The minimum direct gap and volume per atom shown here for 16 crystals of space group Amm2 come from PBEsol calculations run in VASP.

```
crystal    minimum direct gap (eV)  volume per atom (Å³)
Ta3VSe10                       0.2                  31.3
AlGa3Sb4                       0.2                  28.7
Al8Sb6AsP                      0.7                  27.2
Ca2TaBiO6                      3.4                  21.0
ZrHf3S8                        0.7                  19.7
Al3BP4                         0.9                  18.1
Be3CdSeS3                      1.7                  17.4
Ta3VO10                        2.0                  16.4
Li2TaNbO6                      3.4                  13.9
Hf2SnPbO6                      1.7                  13.8
CaZr2PbO6                      3.3                  13.8
BaSiO3                         3.4                  13.2
B8SbAsP6                       1.1                  12.5
Al5GaN6                        2.8                  10.0
MgZnO2                         2.9                   9.6
ZnBe3O4                        3.5                   8.4
```

The volume per atom ranges from 8.4 Å³ for ZnBe3O4 up to 31.3 Å³ for Ta3VSe10. The minimum direct gap and the volume per atom mostly move in opposite directions, so a larger minimum direct gap usually means a smaller volume per atom. Compare Ca2TaBiO6 with B8SbAsP6. Although the minimum direct gap of Ca2TaBiO6 is larger (3.4 eV against 1.1 eV), its volume per atom is larger, at 21.0 Å³ against 12.5 Å³. On average, the volume per atom is 22.8 Å³ for the 3 crystals that contain antimony and 15.9 Å³ for the rest.